The electron affinity, minimum direct gap and ionisation energy of films that contain potassium

The table summarizes PBE+D4 results from VASP for the electron affinity, minimum direct gap and ionisation energy of 6 films that contain potassium. All calculations start from structures that had already been relaxed with PBEsol.

```
crystal                crystal structure                    film  electron affinity (eV)  minimum direct gap (eV)  ionisation energy (eV)
KTlCl2(10-10)                      P-3m1                  11.2 Å                    2.36                      3.7                   6.037
KCaCO3F(11-20)                         –   8 Å, O at the surface                    1.83                      3.9                   5.742
KNaI2(11-20)                        R-3m                   4.7 Å                    1.98                      3.6                   5.633
K3Ca3C3S2O7F3(11-20)                   –   8 Å, S at the surface                    2.14                      3.4                   5.532
K3Ca3Se2C3O7F3(11-20)                  –  8 Å, Se at the surface                    2.26                      2.8                   5.052
K2ZnCdBi2(11-20)                   P-6m2                   9.6 Å                    3.18                      0.6                   3.808
```

Looking down the table, the crystals with a larger minimum direct gap mostly show a higher ionisation energy as well. Not every crystal follows this pattern. Compare KCaCO3F(11-20) and KTlCl2(10-10), whose minimum direct gap values are 3.9 eV and 3.7 eV, respectively. Although the minimum direct gap of KCaCO3F(11-20) is larger, its ionisation energy (5.742 eV) is lower than that of KTlCl2(10-10) (6.037 eV).